## Table of density, band gap and volume per atom for crystals of space group P312 that contain molybdenum

This table contains calculated values of the density, band gap and volume per atom for 6 crystals of space group P312 that contain molybdenum. The calculations were made with PBE in CP2K 2026.2.

| crystal | density (g/cm³) | band gap (eV) | volume per atom (Å³) |
|---|---|---|---|
| NbAl10Mo | 4.00 | 0.00 | 15.9 |
| Al10WMo | 4.94 | 0.00 | 15.4 |
| CaMoSnO6 | 4.64 | 1.90 | 14.0 |
| CaZrMoO6 | 4.30 | 2.59 | 13.9 |
| CaHfMoO6 | 5.55 | 2.55 | 13.6 |
| CaTiMoO6 | 3.96 | 2.58 | 13.0 |

A volume per atom of 15.9 Å³ is calculated for NbAl10Mo, the largest value in the table. The smallest, 13.0 Å³, belongs to CaTiMoO6. A tendency is seen for the band gap to be smaller in crystals whose volume per atom is larger. This does not hold for CaZrMoO6 and CaHfMoO6. The volume per atom of CaZrMoO6 is larger, 13.9 Å³ against 13.6 Å³, while its band gap is larger, 2.59 eV against 2.55 eV. The volume per atom does not change monotonically in the series CaTiMoO6 13.0 Å³, CaZrMoO6 13.9 Å³, CaHfMoO6 13.6 Å³, although only one element is replaced down its group.